## Transverse speed of sound, elastic constant C44, elastic constant C11 and formation energy of crystals of three elements

The table lists 10 crystals of three elements. For each, it gives the transverse speed of sound, elastic constant C44, elastic constant C11 and formation energy. All values were calculated with PBEsol in the unnamed plane-wave code.

| crystal | structure | transverse speed of sound (km/s) | C44 (GPa) | C11 (GPa) | formation energy (eV/atom) |
|---|---|---|---|---|---|
| Ca5Br8Cl2 | P4/n | 2.078 | 14.5 | 63 | −2.2291 |
| CoNiSn2 | P4/mmm | 1.511 | 19.9 | 177 | 0.0295 |
| TmInAu2 | Heusler | 1.271 | 31.6 | 110 | −0.6591 |
| MgZn5O6 | P3m1 | 2.807 | 37.8 | 201 | −1.6664 |
| VMoC2 | R3m | 2.795 | 50.8 | 288 | 0.2890 |
| Be4Te3O | P-43m | 2.986 | 61.8 | 119 | −0.5840 |
| LiTaO2 | P6_3/mmc | 3.427 | 63.4 | 479 | −2.4660 |
| ZrHfN2 | P4/mmm | 3.927 | 121.7 | 488 | −1.9025 |
| Mo2AlC | P-6m2 | 4.159 | 167.8 | 371 | −0.1229 |
| TiW2B6 | R-3m | 4.233 | 173.2 | 620 | −0.5219 |

VMoC2 has the highest formation energy in the table, at 0.2890 eV/atom. LiTaO2 has the lowest, at −2.4660 eV/atom. There is no clear trend between the formation energy and the elastic constant C44. High and low values are mixed.